The table below lists the mean nearest-neighbour distance, minimum direct gap and density of 8 crystals of space group I-42d, calculated with revPBE+D3(BJ) in CP2K.

| crystal | mean nearest-neighbour distance (Å) | minimum direct gap (eV) | density (g/cm³) |
|---|---|---|---|
| ZnGeP2 | 2.3229 | 1.4 | 4.272 |
| AlCuTe2 | 2.5762 | 1.4 | 5.390 |
| GaCuTe2 | 2.5779 | 0.5 | 5.984 |
| GaCuS2 | 2.2754 | 0.9 | 4.498 |
| GeO2 | 1.7728 | 4.0 | 3.743 |
| CO2 | 1.4103 | 8.1 | 3.135 |
| InCuTe2 | 2.6327 | 0.2 | 6.024 |
| ZnSnP2 | 2.3946 | 1.1 | 4.625 |

Start with the extremes: the mean nearest-neighbour distance is largest for InCuTe2, at 2.6327 Å, and smallest for CO2, at 1.4103 Å. Crystals with a higher density mostly have a larger mean nearest-neighbour distance as well. ZnGeP2 and GaCuS2 break the rule: GaCuS2 has a higher density (4.498 g/cm³ against 4.272 g/cm³) and still a smaller mean nearest-neighbour distance (2.2754 Å against 2.3229 Å). A series in which one element moves down its group shows the mean nearest-neighbour distance increasing at every step: AlCuTe2 2.5762 Å, GaCuTe2 2.5779 Å, InCuTe2 2.6327 Å.